# Effective electron mass and mean nearest-neighbour distance in crystals that contain oxygen

Here we look at 16 crystals that contain oxygen. The table shows their effective electron mass and mean nearest-neighbour distance. We calculated these values with r2SCAN+D3(BJ), using the unnamed plane-wave code.

| crystal | structure | electron mass (mₑ) | mean nearest-neighbour distance (Å) |
|---|---|---|---|
| H2SeC10O2F4 | P-1 | 1.1 | 1.316 |
| ZnGa2SiO6 | I4/m | 0.3 | 1.795 |
| HfWO5 | I4mm | 0.5 | 1.860 |
| MgTiO3 | R3c | 1.9 | 1.885 |
| Na2La2Si3O10 | I4/mmm | 1.2 | 1.885 |
| TiCd2SiO6 | Fm-3m | 0.2 | 1.950 |
| ScGa3O6 | R32 | 0.3 | 1.950 |
| AlInO3 | R32 | 0.3 | 1.965 |
| ZrHf2TiO8 | I-4 | 3.0 | 1.972 |
| ScAlIn2O6 | Cm | 0.3 | 1.974 |
| VAgO3 | Fd-3m | 0.6 | 1.984 |
| LaAlO3 | cubic perovskite | 0.5 | 2.044 |
| ZnSnO2 | P4mm | 0.5 | 2.045 |
| BaScIO2 | Cmcm | 0.6 | 2.462 |
| BaSr5O6 | P-62m | 0.7 | 2.530 |
| BaSr2O3 | Cmcm | 0.7 | 2.547 |

We looked for a connection between the mean nearest-neighbour distance and the effective electron mass. In this table, none is clearly visible. Compare HfWO5 and MgTiO3. Their mean nearest-neighbour distance is almost the same, 1.860 Å and 1.885 Å. Their effective electron mass is clearly different, 0.5 mₑ and 1.9 mₑ.